## Crystals of space group R3m that contain selenium compared by band gaps

Calculated values only: band gaps of 6 crystals of space group R3m that contain selenium, obtained with CP2K 2026.2 at the PBEsol level. All calculations start from structures relaxed with PBE+D3(BJ). No calculation lies behind the mean atomic mass. It is fixed by the composition in the formula.

```
crystal	band gap (eV)	mean atomic mass (u)
ReTeSe	0.000	130.9
TiTeSe	0.000	84.8
ZrTeSe	0.000	99.3
WTeSe	0.670	130.1
MoTeSe	0.518	100.8
WSeS	0.781	98.3
```

Plotted against each other, mean atomic mass and band gap show no clear pattern for these crystals. The mean atomic mass hardly separates ZrTeSe (99.3 u) from WSeS (98.3 u), yet the band gap does: 0.000 eV against 0.781 eV.